Minimum optical phonon frequency and mean nearest-neighbour distance computed for a set of crystals that contain nitrogen

Below are the minimum optical phonon frequency and mean nearest-neighbour distance of 7 crystals that contain nitrogen. They were calculated with MACE, using MACE-MPA-0.

\begin{tabular}{lrrr}
\hline
crystal & structure & min. optical phonon at Γ (cm⁻¹) & mean nearest-neighbour distance (Å) \\
\hline
ZrHfRuN3 & P-3m1 & -305.78 & 2.207 \\
CdGeN2 & R3m & 63.02 & 1.953 \\
NbCr2WN2 & P4mm & 74.87 & 2.083 \\
Sc3Al2GaN6 & Pmm2 & -69.59 & 2.107 \\
Al5Ga2BN8 & P3m1 & 45.38 & 1.844 \\
YGa4BN6 & P3m1 & -81.97 & 1.885 \\
TiNbCN & Pmm2 & 129.95 & 2.209 \\
\hline
\end{tabular}

The largest mean nearest-neighbour distance was found for TiNbCN, at 2.209 Å. The smallest mean nearest-neighbour distance belonged to Al5Ga2BN8, at 1.844 Å. The mean nearest-neighbour distance showed no clear dependence on minimum optical phonon frequency across the table. The table gave phonon frequencies as computed, with imaginary frequencies written as negative values. Any negative entry therefore meant that the structure, as set up, was not stable. Calculations of this kind did not show whether all of these crystals can be made, and some exist only on paper.